The net spin moment per atom and work function shown for the following 8 single layers were obtained by calculation, with LDA as the method and GPAW as the code.

```
crystal,net moment per atom (μB),work function (eV)
Ce2TeI2,0.40,4.0
TiVP2S6,0.10,4.5
Ta3CrTe8,0.20,4.9
Ta3CrTe3Se5,0.10,5.0
CrTe2,0.76,5.1
NiC2S2N2,0.24,5.2
NbVTe4,0.22,5.2
VS2,0.00,5.7
```

The net spin moment per atom ranges from 0.00 μB for VS2 to 0.76 μB for CrTe2. Across these entries, the work function and the net spin moment per atom vary without an evident pattern between them.